### Electron affinity, ionisation energy and minimum direct gap of films with (100) faces

We list 12 films with (100) faces in the table below. Each row shows the electron affinity, ionisation energy and minimum direct gap of one crystal. These values were computed with PBE+D3 in CP2K. The crystal structures had been relaxed beforehand with a different method, PBEsol.

```
crystal         crystal structure    film  electron affinity (eV)  ionisation energy (eV)  minimum direct gap (eV)
GeO2(100)                  rutile  11.1 Å                   6.353                    8.35                    1.992
GeSnO4(100)                  Cmmm  12.9 Å                   7.122                    7.85                    0.791
SiO2(100)                I4_1/amd   5.3 Å                   2.808                    6.78                    4.194
Li2GeO3(100)               Cmc2_1  14.4 Å                   2.582                    6.33                    3.787
SnPbOF2(100)                 Pmmn   8.0 Å                   3.186                    5.89                    2.705
Al2BP3(100)                 I-4m2   3.6 Å                   4.073                    5.55                    1.718
BaPbO3(100)                I4/mcm   6.0 Å                   4.677                    5.51                    0.864
HgTe(100)             zinc blende   4.6 Å                   3.279                    4.97                    1.690
MgSiN2(100)                Pna2_1  10.6 Å                   2.653                    4.86                    2.334
Ga3In2As5(100)                 C2  18.5 Å                   3.716                    4.60                    0.884
Mg5Zn2O7(100)                C2/m   9.4 Å                   2.536                    4.57                    2.777
KHS(100)                   P2_1/m   8.4 Å                   1.396                    4.38                    2.986
```

No crystal in the table has a minimum direct gap above that of SiO2(100), which is 4.194 eV. None has a minimum direct gap below that of GeSnO4(100), which is 0.791 eV. The table shows a tendency. The electron affinity mostly falls as the minimum direct gap grows. GeO2(100) and Ga3In2As5(100) form an exception. GeO2(100) has the larger minimum direct gap of the two, with 1.992 eV against 0.884 eV. Its electron affinity, however, is larger, with 6.353 eV against 3.716 eV. SiO2(100) and Mg5Zn2O7(100) form another exception. SiO2(100) has the larger minimum direct gap, at 4.194 eV against 2.777 eV. Yet its electron affinity is larger, at 2.808 eV against 2.536 eV.